Calculations with SCAN in VASP give the effective electron mass, effective hole mass and band gap of the 14 crystals that contain tin collected in the table. The geometries were not relaxed with the method used here but beforehand with rev-vdW-DF2. The mean atomic mass is not a result of the calculations. It follows directly from the chemical formula.

| crystal | structure | electron mass (mₑ) | hole mass (mₑ) | mean atomic mass (u) | band gap (eV) |
|---|---|---|---|---|---|
| ZnGeSn2O4 | Cm | 1.472 | 2.5 | 55 | 1.28 |
| GeSnO2 | Cmc2_1 | 0.439 | 1.0 | 56 | 1.76 |
| SnPbBr4 | P2/m | 0.407 | 0.9 | 108 | 2.28 |
| MgSn3O4 | P4mm | 0.480 | 0.9 | 56 | 1.33 |
| CdSn3O4 | P4mm | 0.944 | 0.9 | 67 | 0.52 |
| SnO | Pmn2_1 | 0.335 | 0.9 | 67 | 1.67 |
| MgSnS2 | P4mm | 0.289 | 0.7 | 52 | 0.99 |
| CdSnO2 | P4/nmm | 0.513 | 0.7 | 66 | 1.13 |
| SnPbNF | Amm2 | 0.255 | 0.7 | 90 | 0.72 |
| Sn3Se2S4 | P3m1 | 0.363 | 0.7 | 71 | 1.06 |
| GeSnS2 | Pmc2_1 | 0.331 | 0.6 | 64 | 1.08 |
| GeSnO2 | Pmc2_1 | 0.391 | 0.6 | 56 | 0.86 |
| GeSnSe2 | Cmc2_1 | 0.217 | 0.3 | 87 | 0.33 |
| SnPbTeS | Pmn2_1 | 0.221 | 0.1 | 121 | 0.35 |

The effective electron mass ranges from 0.217 mₑ for GeSnSe2 to 1.472 mₑ for ZnGeSn2O4. There is a tendency for effective electron mass and effective hole mass to go together: a larger effective electron mass generally comes with a larger effective hole mass. The tendency has exceptions. One is CdSnO2, which has a larger effective electron mass than SnO (0.513 mₑ against 0.335 mₑ) but an effective hole mass of 0.7 mₑ, smaller than the 0.9 mₑ of SnO. Dividing the table into the 7 crystals that contain oxygen and those that do not gives mean effective electron mass values of 0.653 mₑ and 0.298 mₑ respectively.

These calculations cannot tell us whether every crystal listed can be made in practice, and several exist only on paper.